For 9 crystals of space group Pmm2 that contain sulfur, the table gives the lattice parameter a and density as calculated with PBEsol in VASP.

```
crystal      a (Å)  density (g/cm³)
CdGeCS      3.3519              5.4
Hg3SnTeS3   4.0257              8.6
Ge3SnSe3S   3.9326              5.6
Zr3TiS8     3.5752              3.5
Mg2Cd2Te3S  4.4591              4.6
Mg2Zn2Te3S  4.2569              4.4
YAgTeS      4.3257              6.0
Mg2Hg2Te3S  4.4906              5.8
Ti2AlTlS6   4.6889              3.6
```

Knowing the lattice parameter a of a crystal here says little about its density. The series Mg2Zn2Te3S 4.4 g/cm³, Mg2Cd2Te3S 4.6 g/cm³, Mg2Hg2Te3S 5.8 g/cm³ replaces one element by the next one down its group, and each replacement raises the density. No crystal here exceeds Hg3SnTeS3 in density, and none falls below Zr3TiS8.

Calculations of this kind do not show whether all of these crystals can be made, and some of them exist only on paper.